### Density, degree of spin polarisation near the Fermi level and maximum atomic spin moment of crystals that contain cobalt: calculated values

Calculations with PBE in Quantum ESPRESSO 7.5 provided the density, degree of spin polarisation near the Fermi level and maximum atomic spin moment of the 14 crystals that contain cobalt collected in the following table. The column for mean atomic mass is derived from the composition of each crystal rather than from the calculations.

```
crystal              density (g/cm³)  degree of spin polarisation (%)  max. spin moment of an atom (μB)  mean atomic mass (u)
CoRhRu2 (P-6m2)               11.481                                2                               1.3                  91.0
TiGaCoNi (P4mm)                7.583                               12                               0.8                  58.8
CoNi3N (R3m)                   7.764                               19                               0.3                  49.8
CoMo (CsCl type)               9.516                               20                               1.6                  77.4
TiAlCoAg (P4mm)                6.853                               21                               0.4                  60.4
InCo2Sb (P-6m2)                8.409                               33                               1.0                  88.6
Co2CuRu (Cm)                   9.752                               35                               1.8                  70.6
FeCoPt2 (Cmmm)                15.213                               59                               3.1                 126.2
MnCoCuPd (Pmm2)                8.958                               61                               3.5                  71.0
Al4Fe2CoRh (P4/mmm)            6.478                               64                               0.7                  47.7
MnCoNi3Pd3 (P-4m2)             9.661                               68                               3.8                  76.2
SrCaCo2O4 (I4/mmm)             5.108                               75                               1.8                  38.7
CoNiPd2 (Pmm2)                10.285                               75                               2.0                  82.6
CoGe2TeO6 (Fm-3m)              5.773                               98                               2.4                  42.8
```

The values of the density span the interval between 5.108 g/cm³, found for SrCaCo2O4, and 15.213 g/cm³, found for FeCoPt2. The table shows a tendency for the density to increase along with the mean atomic mass, such that crystals with a higher mean atomic mass mostly have a higher density. InCo2Sb and Co2CuRu do not follow the tendency. The mean atomic mass is 88.6 u for InCo2Sb and 70.6 u for Co2CuRu, so higher for InCo2Sb, while the density of InCo2Sb (8.409 g/cm³) is lower than that of Co2CuRu (9.752 g/cm³). The volume per atom of InCo2Sb is 17.50 Å³, whereas that of Co2CuRu is 12.03 Å³. Because density is the mean atomic mass divided by this volume, the more spacious arrangement of InCo2Sb makes it the less dense crystal even though its atoms are heavier. Another exception concerns TiAlCoAg, whose mean atomic mass of 60.4 u is higher than the 49.8 u of CoNi3N, while its density of 6.853 g/cm³ is nonetheless lower than the 7.764 g/cm³ of CoNi3N. That TiAlCoAg is less dense than CoNi3N while having the heavier atoms is explained by the space they occupy: 14.64 Å³ per atom in TiAlCoAg and 10.65 Å³ in CoNi3N. Density depends only on mean atomic mass and volume per atom, and here the volume prevails.